Results for crystals that contain carbon: mean nearest-neighbour distance and density of states near the Fermi level

For 9 crystals that contain carbon, the mean nearest-neighbour distance and density of states near the Fermi level were calculated with LDA using VASP 6.6.1, and the results are collected in the table below. Note the mean atomic mass column: it comes straight from the formula rather than from the calculations. Whether all of these crystals can be made is not something this type of calculation can answer, and some exist only on paper.

| crystal | mean nearest-neighbour distance (Å) | mean atomic mass (u) | DOS within 0.2 eV of the Fermi level (states/eV per atom) |
|---|---|---|---|
| VAuC2O6 (R-3) | 1.4693 | 36.79 | 0.520 |
| NbWCN (Pm) | 2.0270 | 75.69 | 0.503 |
| W2SiC (Pmm2) | 2.2678 | 101.94 | 0.493 |
| HfMoAsC (P3m1) | 2.3184 | 90.34 | 0.457 |
| TiNb2CN2 (P3m1) | 2.1608 | 45.62 | 0.436 |
| Nb3CN2 (R32) | 2.2134 | 53.12 | 0.424 |
| Sc2BC2 (I4/mmm) | 1.7635 | 24.95 | 0.365 |
| Hf4CN3 (Cmmm) | 2.2397 | 96.00 | 0.247 |
| Zr4TaC5 (I4/mmm) | 2.2629 | 60.59 | 0.206 |

Crystals with a larger mean nearest-neighbour distance tend to have a higher mean atomic mass as well, although the trend is not perfect. Compare Nb3CN2 with NbWCN: Nb3CN2 has the larger mean nearest-neighbour distance (2.2134 Å against 2.0270 Å) but the lower mean atomic mass (53.12 u against 75.69 u). Of the crystals in the table, HfMoAsC has the largest mean nearest-neighbour distance (2.3184 Å) and VAuC2O6 the smallest mean nearest-neighbour distance (1.4693 Å).